We calculated the density of states near the Fermi level and mean nearest-neighbour distance of 9 crystals of space group P6_3/mmc with r2SCAN-L, using VASP 6.6.1. The table collects the results. The column with the mean atomic mass needs no calculation. The formula fixes it.

| crystal | mean atomic mass (u) | DOS within 0.2 eV of the Fermi level (states/eV per atom) | mean nearest-neighbour distance (Å) |
|---|---|---|---|
| Ti2SiN | 34.46 | 0.38 | 2.23 |
| Hf2S | 129.68 | 0.45 | 2.63 |
| MoAs | 85.44 | 0.51 | 2.56 |
| Ti2GaN | 44.87 | 0.42 | 2.26 |
| Ti2AlN | 34.18 | 0.47 | 2.26 |
| MoN | 54.98 | 0.39 | 2.17 |
| MoP | 63.46 | 0.46 | 2.46 |
| Rh | 102.91 | 1.55 | 2.71 |
| Zr2S | 71.50 | 0.42 | 2.66 |

Crystals with a larger mean nearest-neighbour distance mostly have a higher mean atomic mass too. Compare Ti2AlN and MoN. The mean nearest-neighbour distance of Ti2AlN is larger, 2.26 Å against 2.17 Å, but its mean atomic mass is lower: 34.18 u against 54.98 u.